Calculated lattice parameter c, volume per atom and density for crystals of space group P2_1/m that contain copper

Calculations with PET-MAD-S 1.6 in UPET 0.3.1 were carried out for 7 crystals of space group P2_1/m that contain copper, and the resulting lattice parameter c, volume per atom and density are collected in the table. The mean atomic mass in the table is not a result of the calculations but follows directly from the formula.

| crystal | mean atomic mass (u) | c (Å) | volume per atom (Å³) | density (g/cm³) |
|---|---|---|---|---|
| NiCu2Ag | 73 | 8.547 | 12.757 | 9.56 |
| AlCu | 45 | 6.756 | 13.486 | 5.57 |
| CuPd2Sn | 99 | 5.473 | 15.499 | 10.58 |
| Al2CuAu | 79 | 6.411 | 15.562 | 8.39 |
| Al4CuRu | 45 | 8.346 | 16.081 | 4.69 |
| CuAg2Sn | 99 | 6.322 | 17.317 | 9.54 |
| CuAu2Sn | 144 | 5.922 | 17.839 | 13.41 |

In terms of lattice parameter c, NiCu2Ag comes out on top with 8.547 Å, and CuPd2Sn at the bottom with 5.473 Å. Where a crystal has a larger lattice parameter c than another, its mean atomic mass is in most cases lower.

An exception is found for NiCu2Ag and AlCu: NiCu2Ag has the larger lattice parameter c of the two (8.547 Å against 6.756 Å), yet its mean atomic mass is higher (73 u against 45 u). When only the 3 crystals that contain tin are considered, the mean lattice parameter c is 5.906 Å. The rest average 7.515 Å.